Calculated longitudinal speed of sound, entropy at 298 K and bulk modulus for crystals of space group Pm-3m

VASP 6.6.1 was used with PBEsol to calculate longitudinal speed of sound, entropy at 298 K and bulk modulus. The calculations cover 19 crystals of space group Pm-3m. The table below gives the results.

```
crystal   longitudinal speed of sound (km/s)  entropy at 298 K (J/(K·mol of atoms))  bulk modulus (GPa)
CsRb3Br4                                 2.5                                  55.72               13.58
RbK3Cl4                                  3.7                                  43.37               18.00
KNa3Br4                                  3.3                                  46.10               19.39
SrPb3Te4                                 3.1                                  53.38               42.47
SrCa3Se4                                 4.8                                  36.66               50.09
Mg8Ge3Sn                                 5.6                                  30.96               50.57
Ag4BrCl3                                 3.3                                  48.99               55.79
La4Sb3As                                 4.0                                  42.48               59.92
Ca3SbN                                   5.9                                  30.23               62.30
YPb3S4                                   3.6                                  43.00               65.47
Y3ScSb4                                  4.4                                  38.31               66.06
Sc4BiSb3                                 4.3                                  36.31               69.81
La4TeS3                                  4.6                                  37.50               79.65
Y4Se3S                                   4.9                                  35.91               91.26
Lu3TlC                                   4.1                                  38.88               93.33
ZnNi3C                                   6.2                                  30.22              219.65
Zr3TiC4                                  8.6                                  15.98              238.23
Ti3GaN4                                  8.8                                  17.54              267.38
Ti4C3N                                  10.4                                  12.69              276.10
```

For Ti4C3N, the bulk modulus is 276.10 GPa. No other crystal in the table reaches this value. At the other end, CsRb3Br4 has the lowest bulk modulus, 13.58 GPa. The data show an inverse tendency. A higher entropy at 298 K generally comes with a lower bulk modulus. The tendency does not hold for every pair. For Lu3TlC, the entropy at 298 K is higher than for Mg8Ge3Sn (38.88 J/(K·mol of atoms) and 30.96 J/(K·mol of atoms)), but the bulk modulus is higher (93.33 GPa and 50.57 GPa). Consider the 3 crystals that contain titanium. Their bulk modulus averages 260.57 GPa. The remaining crystals average 66.08 GPa.